# The lattice parameter b, lattice parameter a, density and effective electron mass of crystals of space group Imma that contain oxygen

With r2SCAN+rVV10 in the unnamed code, the lattice parameter b, lattice parameter a, density and effective electron mass were calculated for 6 crystals of space group Imma that contain oxygen, and the table collects the results.

```
crystal    b (Å)   a (Å)  density (g/cm³)  electron mass (mₑ)
LaLuZr2O7   7.49  7.4675              6.8                 0.7
LiMoBiO6    7.37  7.3297              4.8                 1.0
LiWBiO6     7.38  7.3287              5.8                 0.8
LiBiTeO6    7.33  7.2558              5.3                 0.4
BaHfTi2O7   7.38  6.8781              6.5                 0.9
RbVCrO6     6.92  6.8455              4.1                 0.5
```

As a tendency, crystals whose density is higher also have a larger lattice parameter b. An exception is LiBiTeO6: its density is higher than that of LiMoBiO6 (5.3 g/cm³ against 4.8 g/cm³), yet its lattice parameter b is smaller (7.33 Å against 7.37 Å). No crystal in the table exceeds the density of LaLuZr2O7 (6.8 g/cm³), and none falls below that of RbVCrO6 (4.1 g/cm³).